**Crystals that contain tantalum: c-axis product of resistivity and mean free path, mean nearest-neighbour distance and density of states near the Fermi level**

Here are 9 crystals that contain tantalum with their c-axis product of resistivity and mean free path, mean nearest-neighbour distance and density of states near the Fermi level. The values were calculated with PBEsol, using GPAW 26.7.0.

| crystal | c-axis product of resistivity and mean free path (×10⁻¹⁶ Ω m²) | mean nearest-neighbour distance (Å) | DOS within 0.2 eV of the Fermi level (states/eV per atom) |
|---|---|---|---|
| TaAlCoIr (P4mm) | 9.15 | 2.55 | 0.609 |
| TaNbC2 (R3m) | 10.53 | 2.07 | 0.430 |
| TaNbGe (P3m1) | 14.45 | 2.62 | 0.531 |
| TaNbMoP3 (P-6) | 14.76 | 2.48 | 0.423 |
| TaSiC2 (P-4m2) | 14.77 | 1.96 | 0.507 |
| TaReMoP3 (P-6) | 16.49 | 2.45 | 0.356 |
| TaWMoP3 (P-6) | 17.03 | 2.46 | 0.323 |
| TaNbCN (R3m) | 17.87 | 2.18 | 0.293 |
| TaMoCN (P3m1) | 21.62 | 2.18 | 0.266 |

As a rough guide, the crystals whose density of states near the Fermi level is higher are mostly the ones whose c-axis product of resistivity and mean free path is smaller. The tendency does not hold for TaNbGe and TaNbC2. Although TaNbGe has a higher density of states near the Fermi level (0.531 states/eV per atom against 0.430 states/eV per atom), its c-axis product of resistivity and mean free path (14.45 ×10⁻¹⁶ Ω m²) is larger than that of TaNbC2 (10.53 ×10⁻¹⁶ Ω m²). Among the 4 crystals that contain molybdenum, the c-axis product of resistivity and mean free path averages 17.48 ×10⁻¹⁶ Ω m², while the other crystals average 13.35 ×10⁻¹⁶ Ω m². Of the crystals in the table, TaMoCN has the largest c-axis product of resistivity and mean free path (21.62 ×10⁻¹⁶ Ω m²) and TaAlCoIr the smallest c-axis product of resistivity and mean free path (9.15 ×10⁻¹⁶ Ω m²).